For 6 crystals that contain magnesium, I ran M06-2X calculations in VASP and collected the band gaps in the table below. The crystal structures were relaxed with r2SCAN beforehand, and these calculations use those geometries. The mean atomic mass is not a calculated result. It follows directly from the chemical formula.

```
crystal,structure,band gap (eV),mean atomic mass (u)
Mg2ZnHgTe4,I-42m,4.11,103.1
Mg2ZnHgTe3S,Cm,4.10,91.2
Mg2ZnHgTe2S2,Fmm2,3.92,79.2
Mg2ZnHgTeS3,Cm,4.53,67.3
Mg2ZnHgS4,I-42m,5.18,55.4
MgC2,rutile,6.57,16.1
```

There is a tendency for the band gap to be smaller where the mean atomic mass is higher. Mg2ZnHgTe4 has a higher mean atomic mass than Mg2ZnHgTe2S2 (103.1 u vs. 79.2 u), yet the band gap of Mg2ZnHgTe4 is larger: 4.11 eV vs. 3.92 eV. Of all entries, MgC2 has the largest band gap (6.57 eV), while the band gap of Mg2ZnHgTe2S2 is smallest (3.92 eV).